# Density of states near the Fermi level, density and mean nearest-neighbour distance for a set of crystals that contain niobium

This table summarizes density of states near the Fermi level, density and mean nearest-neighbour distance of 6 crystals that contain niobium, as computed at the optB88-vdW level with VASP. Mean atomic mass is derived from composition, not from the calculations.

\begin{tabular}{lrrrrr}
\hline
crystal & structure & mean atomic mass (u) & DOS within 0.2 eV of the Fermi level (states/eV per atom) & density (g/cm³) & mean nearest-neighbour distance (Å) \\
\hline
NbAl2W5 & P-4m2 & 133 & 0.3 & 13.947 & 2.582 \\
Nb3In & P4/mmm & 98 & 0.7 & 8.562 & 2.886 \\
NbMoN2 & Pmm2 & 54 & 0.4 & 8.437 & 2.213 \\
NbC & rock salt & 52 & 0.4 & 7.581 & 2.257 \\
ZrNb2C3 & P-3m1 & 52 & 0.3 & 7.311 & 2.268 \\
TiNbN2 & P4/mmm & 42 & 0.5 & 6.741 & 2.181 \\
\hline
\end{tabular}

With 2.886 Å, the mean nearest-neighbour distance of Nb3In is the largest in the set. At the other end, TiNbN2 has 2.181 Å. A higher mean atomic mass mostly goes with a larger mean nearest-neighbour distance, though not in every case. This does not hold for NbMoN2 and ZrNb2C3: NbMoN2 has the higher mean atomic mass (54 u against 52 u), but its mean nearest-neighbour distance is smaller (2.213 Å against 2.268 Å).